This table covers 12 crystals that contain cobalt. For each, it gives the maximum atomic spin moment, density of states near the Fermi level and Fermi velocity, calculated with PW91 in FLEUR MaX-R8.1. We used structures relaxed with PBEsol.

| crystal | max. spin moment of an atom (μB) | DOS within 0.2 eV of the Fermi level (states/eV per atom) | mean Fermi velocity (×10⁵ m/s) |
|---|---|---|---|
| Co2NiCu (Cmmm) | 1.66 | 1.1 | 2.69 |
| MnFe2Co (Immm) | 2.12 | 0.9 | 3.00 |
| AlCo2Ir (Immm) | 1.59 | 1.0 | 2.39 |
| CoAg3 (Cmmm) | 1.80 | 0.7 | 4.37 |
| Co2Ru (P-3m1) | 1.37 | 1.4 | 3.31 |
| ZnCo2Sn (P4/mmm) | 0.26 | 0.6 | 2.96 |
| Fe2CoPt (Pmmm) | 2.69 | 1.1 | 2.97 |
| AlCo2Ir (P4/mmm) | 0.30 | 1.2 | 2.61 |
| CoMo (WC type) | 0.46 | 1.1 | 3.63 |
| Co2NiRu (Cmmm) | 1.31 | 1.4 | 2.95 |
| Co2RhRu (P3m1) | 1.69 | 1.1 | 3.66 |
| Fe2CoNi (P4/mmm) | 2.70 | 1.2 | 2.41 |

For maximum atomic spin moment, Fe2CoNi stands at the top with 2.70 μB. ZnCo2Sn stands at the bottom with 0.26 μB. In this table, maximum atomic spin moment and Fermi velocity show no clear relation. The mean maximum atomic spin moment is 2.50 μB among the 3 crystals that contain iron and 1.16 μB among the remaining ones. Co2NiCu and Co2RhRu have nearly the same maximum atomic spin moment, 1.66 μB and 1.69 μB. Their Fermi velocities differ clearly: 2.69 ×10⁵ m/s and 3.66 ×10⁵ m/s.